Computed effective electron mass and band gap of crystals of two elements

I ran r2SCAN calculations in GPAW 26.7.0 for 9 crystals of two elements, and the table gives their effective electron mass and band gap. I did not calculate the mean atomic mass. It comes directly from the chemical formula.

| crystal | structure | mean atomic mass (u) | electron mass (mₑ) | band gap (eV) |
|---|---|---|---|---|
| In2O3 | P-3m1 | 55.53 | 0.17 | 1.323 |
| Si5Ge7 | C2 | 54.07 | 0.18 | 1.033 |
| In2O3 | Fdd2 | 55.53 | 0.18 | 1.194 |
| MgTe | zinc blende | 75.95 | 0.19 | 3.117 |
| AlF3 | ReO3 type | 20.99 | 0.56 | 8.543 |
| OsAs2 | Pnnm | 113.36 | 0.88 | 0.803 |
| V2O5 | Pbam | 25.98 | 1.01 | 1.556 |
| TeO2 | P4_32_12 | 53.20 | 1.08 | 3.494 |
| TiO2 | C2/m | 26.62 | 2.10 | 3.199 |

Of the crystals in the table, AlF3 has the largest band gap, at 8.543 eV, and OsAs2 has the smallest band gap, at 0.803 eV. Where the mean atomic mass is higher, the band gap is mostly smaller. MgTe does not follow this: its mean atomic mass is higher than that of Si5Ge7 (75.95 u against 54.07 u), yet its band gap is larger (3.117 eV against 1.033 eV). The same kind of exception appears when I compare TeO2 with V2O5. The mean atomic mass of TeO2 is 53.20 u and that of V2O5 is 25.98 u, so TeO2 has the higher mean atomic mass. Even so, the band gap of TeO2 (3.494 eV) is larger than that of V2O5 (1.556 eV).